Calculated with PBE in CP2K 2026.2, the ionisation energy, electron affinity and minimum direct gap of 12 films that contain aluminium are summarized in the following table. Each structure had been relaxed with PBEsol before the present calculations.

| crystal | crystal structure | film | ionisation energy (eV) | electron affinity (eV) | minimum direct gap (eV) |
|---|---|---|---|---|---|
| Al3InAs4(010) | Cm | 4.1 Å | 5.40 | 3.566 | 2.1 |
| Al2B3N5(100) | C2 | 9.4 Å | 5.67 | 2.142 | 3.6 |
| AlBN2(11-20) | P3m1 | 12.8 Å | 4.44 | 2.589 | 1.9 |
| AlGaInN3(010) | Cm | 6.5 Å | 5.49 | 4.212 | 1.4 |
| GaAl3N4(010) | Cm | 7.8 Å | 5.67 | 3.136 | 2.5 |
| AlIn2N3(010) | Imm2 | 10.2 Å | 5.07 | 4.368 | 0.8 |
| Al2GaInN4(11-20) | P3m1 | 8.1 Å | 5.46 | 4.087 | 1.4 |
| Al3InN4(11-20) | P3m1 | 8.0 Å | 5.40 | 3.909 | 1.5 |
| AlAuS3(010) | Cc | 5.6 Å | 6.20 | 5.065 | 1.4 |
| GaAlSb2(11-20) | P3m1 | 6.5 Å | 4.96 | 4.555 | 0.9 |
| MgAlInO4(11-20) | R3m | 4.9 Å | 5.72 | 3.943 | 1.8 |
| ScAlP2(11-20) | P3m1 | 8.0 Å | 5.16 | 3.752 | 1.4 |

Across the table, minimum direct gap and electron affinity broadly move in opposite directions. Exceptions do occur. AlAuS3(010) has a larger minimum direct gap than AlIn2N3(010) (1.4 eV against 0.8 eV), yet its electron affinity is larger (5.065 eV against 4.368 eV). Among the crystals listed, the largest electron affinity is found for AlAuS3(010), at 5.065 eV, while Al2B3N5(100) has the smallest, at 2.142 eV.